Results for crystals of two elements: band gaps

In the table, calculated values of the band gaps are given for 11 crystals of two elements. The calculations were performed with VASP at the TPSS level. Prior to these calculations, the structures were relaxed with PBEsol. Unlike the other quantities, the mean atomic mass follows from the composition alone and was not obtained from the calculations.

```
crystal	structure	mean atomic mass (u)	band gap (eV)
TaC	rock salt	96	0.000
ZnCl2	Pna2_1	45	4.466
SiO2	P4_2/mnm	20	5.608
Ni3Pd	Pmmm	71	0.000
MgTe	wurtzite	76	2.842
CsCl	CsCl type	84	5.554
AlRe3	R-3m	146	0.000
WO3	ReO3 type	58	0.533
PdPt3	Pmmm	173	0.000
TaN	I4_1md	97	0.592
ScIr	CsCl type	119	0.000
```

The mean atomic mass and the band gap are found to change in opposite directions in most cases. TaN goes against this: its mean atomic mass is higher than that of Ni3Pd (97 u against 71 u), yet its band gap is larger (0.592 eV against 0.000 eV). A further exception is observed for CsCl and WO3: the mean atomic mass of CsCl is higher (84 u against 58 u), but its band gap is larger than that of WO3 (5.554 eV against 0.533 eV).